Calculated ionisation energy and band gap for films that contain gallium

The ionisation energy and band gap shown for these 9 films that contain gallium come from LDA calculations run in CP2K 2026.2. The crystal structures were relaxed with PBE beforehand.

| crystal | crystal structure | film | ionisation energy (eV) | band gap (eV) |
|---|---|---|---|---|
| Ga5As3P2(11-20) | R3m | 8.0 Å | 5.2 | 1.08 |
| Ga2In3As5(100) | I-4m2 | 6.4 Å | 5.0 | 0.32 |
| AlGa2P3(100) | Imm2 | 11.7 Å | 5.6 | 1.15 |
| Al2Ga2InSb5(11-20) | R3m | 6.7 Å | 4.9 | 0.16 |
| GaCuSeS(010) | Cc | 7.8 Å | 5.4 | 1.10 |
| GaIn3Sb4(010) | Cm | 6.9 Å | 4.8 | 0.23 |
| Al2GaInN4(11-20) | P3m1 | 6.5 Å | 5.9 | 1.39 |
| AlGaInBSb4(010) | Cm | 4.3 Å | 5.2 | 1.10 |
| Al2Ga2SbAs3(11-20) | R3m | 4.2 Å | 5.4 | 1.62 |

The ionisation energy and the band gap mostly rise together across the table. Compared with Al2Ga2SbAs3(11-20), AlGa2P3(100) has the higher ionisation energy (5.6 eV against 5.4 eV) and still the smaller band gap (1.15 eV against 1.62 eV).